### Computed minimum direct gaps of crystals that contain indium

The table below lists the minimum direct gaps of 11 crystals that contain indium, calculated with HISS+SOC in the unnamed plane-wave code. These values refer to structures relaxed beforehand with r2SCAN. The mean atomic mass requires no calculation beyond the formula itself.

```
crystal     structure  mean atomic mass (u)  minimum direct gap (eV)
Ga3In2N5        I-4m2                    51                      2.4
GaIn3Sb4         Pmm2                   113                      0.3
Ga3In2Sb5       I-4m2                   105                      0.5
GaIn3P4          Pmm2                    67                      1.9
Ga3In2As5       I-4m2                    81                      1.0
AlGa3InN5         R3m                    42                      2.7
In2AsP           P3m1                    84                      1.0
In3BiS6        P2_1/m                    75                      2.4
AlGa3InP5         R3m                    51                      2.3
In2CuAgTe4        I-4                   114                      1.0
In2SbAs        Pmn2_1                   107                      0.2
```

The largest minimum direct gap in the table belongs to AlGa3InN5 (2.7 eV), and the smallest to In2SbAs (0.2 eV). There is a general tendency for the minimum direct gap to be smaller in crystals whose mean atomic mass is higher, with some departures. Compare In2CuAgTe4 with Ga3In2Sb5. The mean atomic mass is 114 u for In2CuAgTe4 and 105 u for Ga3In2Sb5, so it is higher for In2CuAgTe4, yet the minimum direct gap of In2CuAgTe4, 1.0 eV, is larger than the 0.5 eV of Ga3In2Sb5. The 3 crystals that contain antimony have a mean minimum direct gap of 0.3 eV, against 1.8 eV for the others.